**Calculated values of elastic constant C11, elastic constant C12 and phonon-limited electron mobility at 300 K for crystals of space group R-3m**

This table collects calculated values of elastic constant C11, elastic constant C12 and phonon-limited electron mobility at 300 K for 12 crystals of space group R-3m. The calculations used PBEsol as implemented in Quantum ESPRESSO. Mobilities combine HSE06 bands (VASP) with GGA electron–phonon couplings (Quantum ESPRESSO).

\begin{tabular}{lrrr}
\hline
crystal & C11 (GPa) & C12 (GPa) & electron mobility at 300 K (cm²/(V s)) \\
\hline
MgZnSe2 & 124.29 & 52.7 & 173.34 \\
NaInO2 & 222.95 & 76.1 & 187.22 \\
GeC & 381.87 & 70.2 & 460.65 \\
NaBiS2 & 91.82 & 27.4 & 73.43 \\
Sc4C3 & 174.40 & 106.1 & 53.99 \\
Al4C3 & 331.43 & 120.0 & 248.74 \\
LiScS2 & 138.07 & 34.3 & 71.51 \\
NaSbN2 & 304.48 & 72.5 & 610.25 \\
KRhO2 & 280.13 & 80.8 & 24.47 \\
RbScS2 & 96.82 & 27.6 & 36.62 \\
RbYS2 & 90.34 & 24.9 & 34.98 \\
ScAl2GaN4 & 499.59 & 126.0 & 203.20 \\
\hline
\end{tabular}

The phonon-limited electron mobility at 300 K is highest for NaSbN2 (610.25 cm²/(V s)). It is lowest for KRhO2 (24.47 cm²/(V s)). The elastic constant C11 broadly follows the phonon-limited electron mobility at 300 K. Compare NaBiS2 with KRhO2. The phonon-limited electron mobility at 300 K is 73.43 cm²/(V s) for NaBiS2 and 24.47 cm²/(V s) for KRhO2. The elastic constant C11, however, is 91.82 GPa for NaBiS2 and 280.13 GPa for KRhO2, so it is lower for NaBiS2. The 4 crystals that contain sulfur have a mean phonon-limited electron mobility at 300 K of 54.14 cm²/(V s). The others average 245.23 cm²/(V s).